Listed below are 10 crystals of space group P4/mmm together with their longitudinal speed of sound and volume per atom, as calculated with rev-vdW-DF2 using CP2K.

```
crystal       longitudinal speed of sound (km/s)  volume per atom (Å³)
K3BaSe2I                                   3.298                 43.57
K3BaSe2Br                                  3.453                 41.01
Sn2Pb2TeSe2S                               3.496                 30.20
K3BaSe2Cl                                  3.625                 39.60
AgPt                                       3.851                 16.42
Ge2TeSe                                    4.281                 25.42
HfNbCN                                     7.038                 11.50
HfNbC2                                     7.273                 11.80
ZrNbCN                                     8.303                 11.83
TiNbN2                                     8.697                 10.23
```

Of all entries, TiNbN2 shows the highest longitudinal speed of sound and K3BaSe2I the lowest, with values of 8.697 km/s and 3.298 km/s. In general, a larger volume per atom goes with a lower longitudinal speed of sound, although the trend is not strict. One counterexample is ZrNbCN, whose volume per atom of 11.83 Å³ is larger than that of HfNbCN (11.50 Å³). Its longitudinal speed of sound of 8.303 km/s is nevertheless higher than the 7.038 km/s found for HfNbCN. A mean longitudinal speed of sound of 7.828 km/s is found for the 4 crystals that contain niobium, compared with 3.667 km/s for the rest.